### Crystals that contain niobium: basal-plane product of resistivity and mean free path, density of states near the Fermi level and Drude plasma energy

Using VASP with PBEsol, we obtained the basal-plane product of resistivity and mean free path, density of states near the Fermi level and Drude plasma energy of 9 crystals that contain niobium, listed in the table below.

| crystal | basal-plane product of resistivity and mean free path (×10⁻¹⁶ Ω m²) | DOS within 0.2 eV of the Fermi level (states/eV per atom) | Drude plasma energy (eV) |
|---|---|---|---|
| Nb2WCN2 (P3m1) | 28.922 | 0.2 | 1.991 |
| TiNbAsC (R3m) | 19.867 | 0.4 | 2.776 |
| TiNbPC (R3m) | 13.047 | 0.4 | 3.396 |
| NbCo2Rh (P4/mmm) | 9.263 | 0.9 | 4.847 |
| HfNbC2 (P4/mmm) | 10.562 | 0.3 | 6.096 |
| Ta2Nb3 (R-3m) | 5.240 | 1.3 | 7.372 |
| Ta2NbMo3 (P4/mmm) | 6.618 | 0.6 | 7.922 |
| TaNb3 (P4/mmm) | 4.232 | 1.5 | 8.727 |
| TiTaNbN3 (I4mm) | 4.653 | 0.4 | 9.296 |

At the top of the density of states near the Fermi level range stands TaNb3 with 1.5 states/eV per atom. At the bottom stands Nb2WCN2 with 0.2 states/eV per atom. As the density of states near the Fermi level grows, the basal-plane product of resistivity and mean free path tends to fall, though not in every case. Compare NbCo2Rh and TiTaNbN3: the density of states near the Fermi level is 0.9 states/eV per atom for NbCo2Rh and 0.4 states/eV per atom for TiTaNbN3, while the basal-plane product of resistivity and mean free path is 9.263 ×10⁻¹⁶ Ω m² and 4.653 ×10⁻¹⁶ Ω m². Against the tendency, the basal-plane product of resistivity and mean free path of NbCo2Rh is larger. A further exception is TiNbAsC: its density of states near the Fermi level of 0.4 states/eV per atom is higher than the 0.3 states/eV per atom of HfNbC2, yet its basal-plane product of resistivity and mean free path (19.867 ×10⁻¹⁶ Ω m²) is larger than that of HfNbC2 (10.562 ×10⁻¹⁶ Ω m²). Crystals that contain carbon (4 in the table) reach a mean density of states near the Fermi level of 0.3 states/eV per atom, compared with 0.9 states/eV per atom for the rest.